### Films that contain zinc: calculated ionisation energy, minimum direct gap and electron affinity

Each of the 12 films that contain zinc in the table was calculated with PBE in GPAW, and the columns give the resulting ionisation energy, minimum direct gap and electron affinity. Before these calculations, all structures had been relaxed with PBEsol.

```
crystal           crystal structure                   film  ionisation energy (eV)  minimum direct gap (eV)  electron affinity (eV)
ZnTe(110)               zinc blende                  4.3 Å                   5.264                     2.58                   2.775
LiZnPS4(100)                    I-4                  8.6 Å                   6.043                     2.81                   3.329
MgZnO2(11-20)                  P3m1                  6.5 Å                   5.765                     2.27                   3.495
ZnS(10-10)                 wurtzite                  6.6 Å                   5.949                     2.43                   3.520
MgZnSe2(11-20)                 P3m1                  8.2 Å                   6.031                     2.46                   3.569
ZnCd3HgTe5(010)                  Cm                  6.8 Å                   5.101                     1.47                   3.633
Zn2HgTe2Se(100)                Imm2                  6.4 Å                   5.129                     1.32                   3.806
ZnSe(10-10)                wurtzite                 13.8 Å                   5.652                     1.72                   3.932
Zn2Cd2S3O(11-20)                  –  8 Å, O at the surface                   5.869                     1.83                   4.035
ZnHgS2(11-20)                  P3m1                  7.9 Å                   5.928                     1.61                   4.320
ZnO(001)                  rock salt                  4.3 Å                   5.171                     2.32                   4.326
ZnSnP2(110)                   I-42d                  7.9 Å                   5.129                     1.18                   4.425
```

Most crystals with a larger electron affinity show a smaller minimum direct gap, although the pattern is not strict. ZnO(001) has a larger electron affinity than ZnCd3HgTe5(010) (4.326 eV against 3.633 eV), yet its minimum direct gap is larger: 2.32 eV against 1.47 eV. Almost the same electron affinity (4.320 eV for ZnHgS2(11-20), 4.326 eV for ZnO(001)) goes with a clearly different minimum direct gap (1.61 eV against 2.32 eV). Of all entries, LiZnPS4(100) has the largest minimum direct gap, 2.81 eV, and ZnSnP2(110) the smallest, 1.18 eV.